**Computed defect formation energy and outward shift of the neighbours for a set of point defects in crystals that contain arsenic**

For 11 point defects in crystals that contain arsenic I computed the defect formation energy and outward shift of the neighbours with PET-MAD-S 1.6 in UPET 0.3.1. The table gives the results.

```
crystal      crystal structure                                                      defect  defect formation energy (eV)  mean outward shift of neighbours (Å)
In4AsP3                   P3m1                          P-on-As antisite, cell of 32 atoms                         -0.03                                 -0.05
Al4GaSbAs4                 R3m           Ga-on-Al antisite (site 3 of 4), cell of 40 atoms                          0.35                                  0.01
LaPd2As2                I4/mmm                         Pd-on-La antisite, cell of 25 atoms                          4.30                                  0.01
CdPd5As                 P4/mmm                 Pd vacancy (12-fold site), cell of 27 atoms                          1.20                                 -0.02
Ga4In3As2P5                 Cm           As-on-Ga antisite (site 2 of 4), cell of 28 atoms                          2.28                                  0.10
GaIn2As2P                 P3m1          Ga-on-In antisite (next to 4 As), cell of 24 atoms                         -0.18                                 -0.12
Ga2AsN                   P-4m2                                As vacancy, cell of 31 atoms                         -0.11                                 -0.29
In7As2P5                  Imm2           As-on-In antisite (site 4 of 4), cell of 28 atoms                          2.16                                 -0.03
Ta2As3P                     Cm   Ta vacancy (next to 5 As, 3 P and 1 Ta), cell of 35 atoms                          3.89                                 -0.03
GaInSbAs                   R3m                         As-on-Sb antisite, cell of 28 atoms                         -0.50                                 -0.13
Ta2AsP                    Imm2  As-on-Ta antisite (next to 2 As and 4 P), cell of 36 atoms                          3.37                                  0.02
```

Crystals with a larger outward shift of the neighbours mostly have a higher defect formation energy as well. One exception is the Ga-on-Al antisite in Al4GaSbAs4: its outward shift of the neighbours is larger than that of the Ta vacancy in Ta2As3P (0.01 Å against -0.03 Å), yet its defect formation energy is lower (0.35 eV against 3.89 eV). Of all entries, the As-on-Ga antisite in Ga4In3As2P5 shows the largest outward shift of the neighbours, at 0.10 Å, while the smallest outward shift of the neighbours belongs to the As vacancy in Ga2AsN, at -0.29 Å.

All defects are neutral. Their energies are for atoms exchanged with the pure elements.